Crystals of three elements: calculated minimum direct gaps

The minimum direct gaps given below for 8 crystals of three elements were obtained from r2SCAN+SOC calculations performed with the unnamed plane-wave code. The crystal structures had previously been relaxed with PBE+D3(BJ). The mean atomic mass requires no calculation, being determined by the composition of each crystal.

\begin{tabular}{lrr}
\hline
crystal & minimum direct gap (eV) & mean atomic mass (u) \\
\hline
AlB7N8 (P-6m2) & 3.288 & 13.4 \\
ZrSeS (P3m1) & 1.394 & 67.4 \\
MoSeS (P-3m1) & 1.652 & 69.0 \\
ZrPtS4 (P2/m) & 1.031 & 69.1 \\
SnSeS (P3m1) & 1.582 & 76.6 \\
GaInSe2 (R3m) & 0.747 & 85.6 \\
HfSeS (P3m1) & 1.697 & 96.5 \\
WSeS (P-3m1) & 1.639 & 98.3 \\
\hline
\end{tabular}

The values of minimum direct gap span the interval between 0.747 eV, for GaInSe2, and 3.288 eV, for AlB7N8. The data do not reveal any clear connection between the minimum direct gap and the mean atomic mass.